This table collects the band gap, volume per atom and density of 13 crystals that contain sodium. The values come from r2SCAN calculations carried out in GPAW 26.7.0. Unlike the other columns, the mean atomic mass requires no calculation, only the formula.

\begin{tabular}{lrrrr}
\hline
crystal & band gap (eV) & mean atomic mass (u) & volume per atom (Å³) & density (g/cm³) \\
\hline
NaPb3 (P4/mmm) & 0.00 & 161.1 & 29.1 & 9.198 \\
NaBi3 (Cu3Au type) & 0.00 & 162.5 & 30.0 & 8.987 \\
NaPb (CsCl type) & 0.00 & 115.1 & 27.3 & 6.999 \\
NaPb (P4/mmm) & 0.00 & 115.1 & 27.7 & 6.888 \\
NaAgPtH4 (I-4m2) & 0.45 & 47.1 & 11.6 & 6.754 \\
NaBiS2 (P4/mmm) & 0.00 & 74.0 & 22.8 & 5.380 \\
NaZn3 (Cu3Au type) & 0.00 & 54.8 & 17.2 & 5.296 \\
NaLaTi2O6 (I-42m) & 2.49 & 35.4 & 11.6 & 5.077 \\
NaZnAs (half-Heusler) & 0.34 & 54.4 & 20.4 & 4.424 \\
NaI (CsCl type) & 3.07 & 74.9 & 33.0 & 3.769 \\
NaLiO (half-Heusler) & 3.64 & 15.3 & 11.5 & 2.214 \\
NaB (P6\_3/mmc) & 0.00 & 16.9 & 15.0 & 1.866 \\
NaLi5 (P-62m) & 0.00 & 9.6 & 23.9 & 0.667 \\
\hline
\end{tabular}

Of all entries, NaPb3 has the highest density, at 9.198 g/cm³. NaLi5 has the lowest, at 0.667 g/cm³. A higher density generally goes with a higher mean atomic mass. Compare NaAgPtH4 and NaI. The density is higher for NaAgPtH4 (6.754 g/cm³) than for NaI (3.769 g/cm³), while the mean atomic mass is lower for NaAgPtH4 (47.1 u) than for NaI (74.9 u). NaI is less dense than NaAgPtH4 even though its atoms are heavier. The reason is the volume per atom: 33.0 Å³ for NaI against 11.6 Å³ for NaAgPtH4. Density equals the mean atomic mass divided by this volume. With almost equal densities, 6.888 g/cm³ for NaPb (P4/mmm) and 6.754 g/cm³ for NaAgPtH4, the two crystals still differ markedly in mean atomic mass: 115.1 u against 47.1 u.